**Computed volume per atom, band gap and formation energy for crystals of space group P-43m**

We ran HSE06 in the unnamed code on 12 crystals of space group P-43m. What came out is the volume per atom, band gap and formation energy you see in the table.

\begin{tabular}{lrrr}
\hline
crystal & volume per atom (Å³) & band gap (eV) & formation energy (eV/atom) \\
\hline
KLi7O4 & 9.9 & 5.626 & -1.543 \\
K5Li3O4 & 17.6 & 3.460 & -0.971 \\
K7LiO4 & 20.3 & 3.143 & -0.963 \\
BeCu3O4 & 9.9 & 0.000 & -0.821 \\
Mn3CdTe4 & 33.5 & 1.490 & -0.688 \\
Na3VTe4 & 54.3 & 1.997 & -0.663 \\
Pt4Si5Ge3 & 16.7 & 0.000 & -0.429 \\
Hg3PbSe4 & 32.0 & 0.777 & -0.306 \\
Ga4Sb3P & 26.6 & 0.538 & -0.265 \\
Cu3AsSe4 & 21.6 & 0.000 & -0.215 \\
In7CuAu4 & 22.8 & 0.000 & -0.197 \\
ZnGa3N4 & 11.5 & 0.000 & -0.163 \\
\hline
\end{tabular}

The formation energy and the band gap mostly pull in opposite directions. The crystals with the higher formation energy tend to have the smaller band gap. The trend isn't perfect. Compare Hg3PbSe4 with BeCu3O4. Formation energy: −0.306 eV/atom and −0.821 eV/atom. Band gap: 0.777 eV and 0.000 eV. So Hg3PbSe4 has the higher formation energy, but its band gap is larger. One more case is Ga4Sb3P against Pt4Si5Ge3. The formation energy goes −0.265 eV/atom for Ga4Sb3P and −0.429 eV/atom for Pt4Si5Ge3. The band gap goes 0.538 eV for Ga4Sb3P and 0.000 eV for Pt4Si5Ge3. So Ga4Sb3P has the higher formation energy, but its band gap is larger. There are 3 crystals here that contain lithium. On average their band gap is 4.076 eV, against 0.534 eV for the remaining ones.